### Density of states near the Fermi level and Fermi velocity in a set of crystals with the Heusler structure

For 12 crystals with the Heusler structure, the density of states near the Fermi level and Fermi velocity given below were calculated with PBEsol using Elk 10.4.9. The geometries come from an earlier relaxation with PBE. The mean atomic mass is not a result of the calculations. It follows from the formula.

```
crystal  DOS within 0.2 eV of the Fermi level (states/eV per atom)  mean atomic mass (u)  mean Fermi velocity (×10⁵ m/s)
ScInNi2                                                       0.64                  69.3                             4.8
LiIn2Pt                                                       0.25                 107.9                            10.9
ScInCu2                                                       0.39                  71.7                             6.1
Al2RhRu                                                       0.30                  64.5                             7.7
LiGa2Pd                                                       0.26                  63.2                            10.0
AlRu2Mo                                                       0.95                  81.3                             2.4
LiIn2Ir                                                       0.38                 107.2                             8.7
NbAgRu2                                                       1.31                 100.7                             3.1
Mg2MnIn                                                       0.65                  54.6                             5.4
ScInAg2                                                       0.41                  93.9                             6.1
Al2CoPt                                                       0.38                  77.0                             5.4
TaAgRu2                                                       1.37                 122.7                             2.9
```

Of all entries, LiIn2Pt has the highest Fermi velocity (10.9 ×10⁵ m/s) and AlRu2Mo has the lowest (2.4 ×10⁵ m/s). Comparing any two crystals, the one with the higher Fermi velocity usually has the lower density of states near the Fermi level. The tendency does not hold for ScInAg2 and Al2CoPt. Although ScInAg2 has the higher Fermi velocity, 6.1 ×10⁵ m/s compared with 5.4 ×10⁵ m/s, its density of states near the Fermi level of 0.41 states/eV per atom is higher than the 0.38 states/eV per atom of Al2CoPt. The 3 crystals that contain lithium have a mean Fermi velocity of 9.9 ×10⁵ m/s, the others one of 4.9 ×10⁵ m/s.